**Crystals of space group C2 compared by density and mean nearest-neighbour distance**

The table below lists the density and mean nearest-neighbour distance of 13 crystals of space group C2, calculated with SevenNet-l3i5 in SevenNet.

<table>
<tr><th>crystal</th><th>density (g/cm³)</th><th>mean nearest-neighbour distance (Å)</th></tr>
<tr><td>SiO2</td><td>1.90</td><td>1.627</td></tr>
<tr><td>SiCO4</td><td>2.05</td><td>1.412</td></tr>
<tr><td>HfSi3O8</td><td>2.94</td><td>1.653</td></tr>
<tr><td>AlGaN2O8</td><td>3.10</td><td>1.451</td></tr>
<tr><td>Si2SnO6</td><td>3.38</td><td>1.668</td></tr>
<tr><td>Si2SnCO8</td><td>3.39</td><td>1.565</td></tr>
<tr><td>HfSiO4</td><td>3.66</td><td>1.758</td></tr>
<tr><td>Si5Ge6Sn</td><td>4.19</td><td>2.440</td></tr>
<tr><td>TiSn3Se2S6</td><td>4.27</td><td>2.538</td></tr>
<tr><td>Cu2As2O7</td><td>4.45</td><td>1.754</td></tr>
<tr><td>Si3Ge3N8</td><td>4.62</td><td>1.773</td></tr>
<tr><td>NaLiTaNbO6</td><td>4.93</td><td>2.020</td></tr>
<tr><td>AlInHgSe2S2</td><td>5.02</td><td>2.407</td></tr>
</table>

Of the crystals in the table, TiSn3Se2S6 has the largest mean nearest-neighbour distance, at 2.538 Å, and SiCO4 has the smallest, at 1.412 Å. Crystals with a higher density tend to have a larger mean nearest-neighbour distance as well, though the trend is not strict. Not every pair follows it, however. For Si3Ge3N8 the density is 4.62 g/cm³ and for Si5Ge6Sn it is 4.19 g/cm³, so Si3Ge3N8 has the higher density, but its mean nearest-neighbour distance of 1.773 Å is smaller than the 2.440 Å found for Si5Ge6Sn.